We calculated the lattice parameter b and formation energy of 13 crystals of space group C222 that contain tungsten. The method was PBEsol. The calculations ran in VASP.

| crystal | b (Å) | formation energy (eV/atom) |
|---|---|---|
| Ti2WGe6 | 8.4201 | -0.37 |
| Hf2VWO8 | 10.0990 | -2.84 |
| Hf3WO8 | 10.1596 | -3.06 |
| Hf2TiWO8 | 10.0352 | -3.00 |
| HfTi2WO8 | 9.7431 | -2.89 |
| Al4Ni2W3 | 8.0470 | 0.09 |
| Ta2WSi6 | 8.2151 | -0.51 |
| NbW2Si6 | 8.0379 | -0.48 |
| Ti2VWO8 | 9.1263 | -2.65 |
| NbAl6W2 | 8.4414 | -0.05 |
| Al4Pt2W3 | 8.3521 | -0.09 |
| WMo2Si6 | 7.9214 | -0.51 |
| Al4Cu2W3 | 8.0626 | 0.26 |

Hf3WO8 has the largest lattice parameter b, with 10.1596 Å. WMo2Si6 has the smallest, with 7.9214 Å. Crystals with a higher formation energy mostly have a smaller lattice parameter b. Not every pair follows the trend. For NbAl6W2, the formation energy is -0.05 eV/atom and the lattice parameter b is 8.4414 Å. For WMo2Si6, they are -0.51 eV/atom and 7.9214 Å. So NbAl6W2 has the higher formation energy but the larger lattice parameter b.